Point defects in crystals that contain sulfur: gap between filled and empty levels and defect formation energy

The table below lists the gap between filled and empty levels and defect formation energy of 11 point defects in crystals that contain sulfur, calculated with PBE in the unnamed code.

| crystal | crystal structure | defect | gap between filled and empty levels (eV) | defect formation energy (eV) |
|---|---|---|---|---|
| MgCd2Te2S | I-4m2 | H interstitial, cell of 31 atoms | 0.00 | 1.426 |
| In4Se3S3 | R32 | In vacancy (site 1 of 2), cell of 29 atoms | 0.00 | 2.658 |
| Ga2TeS2 | I4_1md | Te vacancy, cell of 39 atoms | 0.99 | 2.008 |
| MnS | Cmc2_1 | S vacancy, cell of 31 atoms | 1.10 | 3.740 |
| Hg5Te2S3 | R3m | Hg vacancy (site 5 of 5), cell of 29 atoms | 0.00 | 1.168 |
| MgHgS2 | P-4m2 | Mg interstitial, cell of 33 atoms | 0.27 | 0.327 |
| GaInS3 | R3c | S interstitial, cell of 31 atoms | 0.16 | 1.137 |
| MgS | rock salt | Mg vacancy, cell of 31 atoms | 0.00 | 5.270 |
| In2SeS | – | In vacancy (next to 1 In and 3 S), sheet, cell of 35 atoms | 0.00 | 3.244 |
| ZnCd2Se2S | I-4m2 | S interstitial, cell of 31 atoms | 0.59 | 1.378 |
| FeBiSO2 | P4mm | Bi-on-Fe antisite, cell of 30 atoms | 0.08 | 1.605 |

I don't see a clear connection between the gap between filled and empty levels and the defect formation energy in these results. Of all the crystals here, the Mg vacancy in MgS has the highest defect formation energy (5.270 eV), while the Mg interstitial in MgHgS2 has the lowest (0.327 eV).

For these energies, the defects are taken as neutral, and any atoms added or removed are exchanged with the pure elements.